Calculated values: maximum zone-centre phonon frequency without LO shift, lattice parameter a and band gap of crystals with the zinc-blende structure

Below are 8 crystals with the zinc-blende structure with their maximum zone-centre phonon frequency without LO shift, lattice parameter a and band gap. The values come from calculations with RPBE, run in GPAW. The mean atomic mass comes from the chemical formula, not from the calculations.

| crystal | max. phonon at Γ, no LO shift (cm⁻¹) | a (Å) | mean atomic mass (u) | band gap (eV) |
|---|---|---|---|---|
| BeO | 679.4 | 3.877 | 13 | 6.9 |
| BeS | 543.1 | 4.928 | 21 | 3.3 |
| BeTe | 444.5 | 5.718 | 68 | 2.2 |
| SiC | 766.5 | 4.409 | 20 | 1.4 |
| SiGe | 395.0 | 5.653 | 50 | 0.7 |
| TiGe | 236.6 | 5.902 | 60 | 0.3 |
| TaGe | 227.6 | 5.903 | 127 | 0.0 |
| WC | 584.4 | 4.719 | 98 | 0.0 |

Crystals that contain beryllium, 3 of them, have a mean band gap of 4.1 eV. The remaining ones have a mean of 0.5 eV. Where the band gap is larger, the mean atomic mass is mostly lower. Not every pair fits. For BeTe the band gap is 2.2 eV, for SiGe it is 0.7 eV, so BeTe has the larger band gap. Its mean atomic mass, 68 u, is still higher than that of SiGe, 50 u.